We calculated the density, minimum optical phonon frequency and volume per atom of 9 crystals of three elements at the WC level with SIESTA 5.4.2. The values are listed in the table below. The mean atomic mass requires no calculation, being determined by the composition of each crystal.

| crystal | structure | density (g/cm³) | min. optical phonon at Γ (cm⁻¹) | volume per atom (Å³) | mean atomic mass (u) |
|---|---|---|---|---|---|
| SnSiO4 | Cmmm | 5.75 | 99.98 | 10.15 | 35.13 |
| TaNbC2 | P4/mmm | 11.17 | 183.27 | 11.07 | 74.47 |
| LuSc2N3 | Immm | 7.17 | 173.40 | 11.85 | 51.15 |
| BaMoO3 | cubic perovskite | 7.16 | 147.54 | 13.05 | 56.26 |
| Ni2AgSn | F-43m | 9.87 | 146.36 | 14.47 | 85.99 |
| TiCoBi | half-Heusler | 9.86 | 208.67 | 17.72 | 105.26 |
| LaSc3N | Pm-3m | 4.87 | 119.49 | 19.63 | 57.56 |
| CuInS2 | P-4m2 | 4.77 | 64.66 | 21.11 | 60.62 |
| In2SbAs | R3m | 5.54 | 36.02 | 31.97 | 106.58 |

The minimum optical phonon frequency ranges from 36.02 cm⁻¹ for In2SbAs to 208.67 cm⁻¹ for TiCoBi. The minimum optical phonon frequency and the density are positively correlated in this set, in that a higher minimum optical phonon frequency usually goes together with a higher density.

A comparison of LuSc2N3 and Ni2AgSn runs against this tendency. LuSc2N3 has the higher minimum optical phonon frequency of the two (173.40 cm⁻¹ against 146.36 cm⁻¹), while its density (7.17 g/cm³) is lower than that of Ni2AgSn (9.87 g/cm³). With a minimum optical phonon frequency of 147.54 cm⁻¹ for BaMoO3 and 146.36 cm⁻¹ for Ni2AgSn, the two crystals are almost equal in this respect, but the density is 7.16 g/cm³ for BaMoO3 and 9.87 g/cm³ for Ni2AgSn.